**Table of volume per atom and minimum direct gap: crystals of space group P4/mmm**

This memo covers 11 crystals of space group P4/mmm. Their volume per atom and minimum direct gap were calculated with the unnamed plane-wave code using r2SCAN, and the results are tabulated below.

| crystal | volume per atom (Å³) | minimum direct gap (eV) |
|---|---|---|
| Li2ClF | 12.9 | 7.31 |
| Ca3MgO4 | 12.8 | 4.39 |
| Ca2ZrHfO6 | 13.8 | 4.33 |
| NaLaHf2O6 | 13.7 | 4.24 |
| Ba3ZrHf2O9 | 14.7 | 4.04 |
| ZrAl2PbO6 | 10.2 | 3.06 |
| LiHf2BiO6 | 13.5 | 2.99 |
| NaSr2Ta3O10 | 14.5 | 2.92 |
| SrMgO2 | 14.0 | 2.70 |
| ScNbPb2O6 | 13.4 | 1.79 |
| SrSc2TiO6 | 12.5 | 0.41 |

Of the crystals listed, Ba3ZrHf2O9 has the largest volume per atom (14.7 Å³) and ZrAl2PbO6 the smallest (10.2 Å³). No clear trend links minimum direct gap with volume per atom across these crystals.